## Calculated maximum zone-centre phonon frequency without LO shift, formation energy and band gap for crystals that contain sulfur

The table below lists the maximum zone-centre phonon frequency without LO shift, formation energy and band gap of 10 crystals that contain sulfur, calculated with PBEsol in ABINIT. Unlike the other columns, the mean atomic mass is not calculated but simply read off from the formula.

| crystal | max. phonon at Γ, no LO shift (cm⁻¹) | mean atomic mass (u) | formation energy (eV/atom) | band gap (eV) |
|---|---|---|---|---|
| SnPb2SeS2 (P-3m1) | 225.53 | 113 | -0.5130 | 0.0 |
| Pt3Se4S2 (C2/m) | 325.67 | 107 | -0.4022 | 0.0 |
| MgPb2SeS2 (P-3m1) | 250.42 | 97 | -0.7909 | 0.2 |
| CdS (wurtzite) | 296.31 | 72 | -0.6383 | 1.1 |
| In2CS (P3m1) | 536.73 | 68 | 0.2545 | 0.0 |
| MgZn2Se2S (I-4m2) | 339.16 | 58 | -0.8747 | 1.8 |
| ZnS (zinc blende) | 278.43 | 49 | -0.8265 | 2.1 |
| Zn2BeS3 (R3m) | 585.02 | 39 | -0.8847 | 2.8 |
| ScS (rock salt) | 326.18 | 39 | -2.0259 | 0.0 |
| Al2CS (P3m1) | 730.75 | 25 | -0.4432 | 1.5 |

The maximum zone-centre phonon frequency without LO shift ranges from 225.53 cm⁻¹ for SnPb2SeS2 up to 730.75 cm⁻¹ for Al2CS. On the whole, crystals with a higher mean atomic mass tend to have a lower maximum zone-centre phonon frequency without LO shift, although the trend is not without exceptions.

Looking closely, Pt3Se4S2 and ZnS do not fit the pattern. The mean atomic mass is 107 u for Pt3Se4S2 and 49 u for ZnS, while the maximum zone-centre phonon frequency without LO shift is 325.67 cm⁻¹ for Pt3Se4S2 and 278.43 cm⁻¹ for ZnS, so the maximum zone-centre phonon frequency without LO shift of Pt3Se4S2 is higher. Another case of this kind is In2CS set beside ScS: the mean atomic mass of In2CS is higher (68 u versus 39 u), whereas its maximum zone-centre phonon frequency without LO shift is higher, 536.73 cm⁻¹ against 326.18 cm⁻¹ for ScS. The 4 crystals that contain selenium have a mean maximum zone-centre phonon frequency without LO shift of 285.19 cm⁻¹, while the remaining ones average 458.90 cm⁻¹.